## Point defects in crystals that contain sulfur: gap between filled and empty levels, maximum shift of a host atom and defect formation energy

This screening covers 11 point defects in crystals that contain sulfur. For each crystal, the gap between filled and empty levels, maximum shift of a host atom and defect formation energy were computed at the PBE+D3(BJ) level using the unnamed plane-wave code.

| crystal | crystal structure | defect | gap between filled and empty levels (eV) | max. shift of a host atom (Å) | defect formation energy (eV) |
|---|---|---|---|---|---|
| ZrHf3Se3S5 | Cm | Zr-on-Hf antisite (next to 5 S and 1 Se), cell of 24 atoms | 0.38 | 0.02 | 0.0 |
| In8Se5S3 | Pm | Se vacancy (site 1 of 5), cell of 31 atoms | 0.47 | 0.30 | 2.3 |
| WMoSe3S | Cm | W-on-Mo antisite (next to 3 S and 3 Se), cell of 24 atoms | 0.83 | 0.01 | 0.3 |
| WMo3S8 | Pmm2 | Mo interstitial, cell of 25 atoms | 0.00 | 0.96 | 2.2 |
| InS | C2/m | S-on-In antisite, +1% biaxial strain in the (001) plane, cell of 36 atoms | 0.00 | 0.49 | 3.6 |
| W4Se5S3 | Cm | S vacancy (site 1 of 3), cell of 23 atoms | 0.60 | 0.11 | 3.6 |
| In6Se5S | Cm | In vacancy (site 2 of 6), cell of 35 atoms | 0.00 | 1.38 | 2.4 |
| Mo4TeSe4S3 | Cm | S vacancy (site 3 of 3), cell of 23 atoms | 0.00 | 0.06 | 3.4 |
| WMoSe2S2 | P-6m2 | Mo-on-W antisite, cell of 24 atoms | 0.60 | 0.01 | -0.4 |
| Ga8Se5S3 | P3m1 | Ga vacancy (site 1 of 8), cell of 47 atoms | 0.00 | 0.62 | 3.3 |
| Hf2Se3S | P3m1 | S-on-Hf antisite (next to 6 Se), cell of 24 atoms | 0.32 | 0.11 | 5.3 |

In this table, the gap between filled and empty levels mostly falls as the maximum shift of a host atom rises. A few crystals may depart from this. Compare the Se vacancy in In8Se5S3 with the S vacancy in Mo4TeSe4S3. The maximum shift of a host atom is 0.30 Å for the Se vacancy in In8Se5S3 and 0.06 Å for the S vacancy in Mo4TeSe4S3. The gap between filled and empty levels, however, is 0.47 eV for the Se vacancy in In8Se5S3 and 0.00 eV for the S vacancy in Mo4TeSe4S3, so that of the Se vacancy in In8Se5S3 is larger. Averaged over the 3 crystals that contain indium, the maximum shift of a host atom is 0.72 Å. Averaged over the rest, it is 0.24 Å. All defects are neutral. Their energies refer to atoms exchanged with the pure elements.